## Gap between filled and empty levels and defect formation energy of point defects in crystals that contain aluminium

The table lists the gap between filled and empty levels and defect formation energy of 13 point defects in crystals that contain aluminium. All values were calculated with PBE+D3(BJ) in Quantum ESPRESSO.

```
crystal      crystal structure                                                                               defect  gap between filled and empty levels (eV)  defect formation energy (eV)
AlHO2                   Cmc2_1   O vacancy (4-fold site), +0.8% biaxial strain in the (010) plane, cell of 31 atoms                                     3.465                           6.9
AlCl3                     C2/m  Cl vacancy (site 2 of 2), +2.4% biaxial strain in the (001) plane, cell of 31 atoms                                     0.987                           4.2
AlPS4                     P222                                           Al vacancy (site 1 of 2), cell of 23 atoms                                     0.312                           4.2
Al4SeS3                   P3m1                                            S vacancy (site 2 of 3), cell of 31 atoms                                     0.874                           3.8
Al2TeSe                    R3m                                                         Se vacancy, cell of 27 atoms                                     0.604                           3.7
Al4TeSe2S                 P3m1                                           Se vacancy (site 1 of 2), cell of 31 atoms                                     0.138                           3.5
Al2SeS                   P-6m2                                                         Se vacancy, cell of 31 atoms                                     0.835                           3.1
AlB3P2N2                    Cm                                            P vacancy (3-fold site), cell of 31 atoms                                     0.000                           2.1
AlB5P3N3                    Cm                                            B vacancy (site 5 of 5), cell of 35 atoms                                     0.000                           1.6
AlBPN                    P-6m2                                                   B-on-Al antisite, cell of 48 atoms                                     0.142                           1.2
Al4Se3S                   P3m1                                                    Cu interstitial, cell of 33 atoms                                     0.000                           1.0
Al4Te2SeS                 P3m1                                                   Se-on-S antisite, cell of 32 atoms                                     0.816                           0.3
Al2GaB3P3N3              P-62m                                     Al-on-B antisite (site 2 of 2), cell of 36 atoms                                     0.000                          −0.4
```

- Among these crystals, the defect formation energy is highest for the O vacancy in AlHO2 (6.9 eV). It is lowest for the Al-on-B antisite in Al2GaB3P3N3 (−0.4 eV).
- In most cases, the crystal with the larger gap between filled and empty levels also has the higher defect formation energy.
- Compare the Se-on-S antisite in Al4Te2SeS with the Se vacancy in Al4TeSe2S. The gap between filled and empty levels is larger for the Se-on-S antisite in Al4Te2SeS (0.816 eV against 0.138 eV). The defect formation energy is lower for the Se-on-S antisite in Al4Te2SeS (0.3 eV against 3.5 eV). This runs against the tendency.
- The mean defect formation energy is 1.1 eV for the 4 crystals that contain boron. It is 3.4 eV for all other crystals.

We consider neutral defects only. Each energy assumes that atoms are exchanged with the pure elements.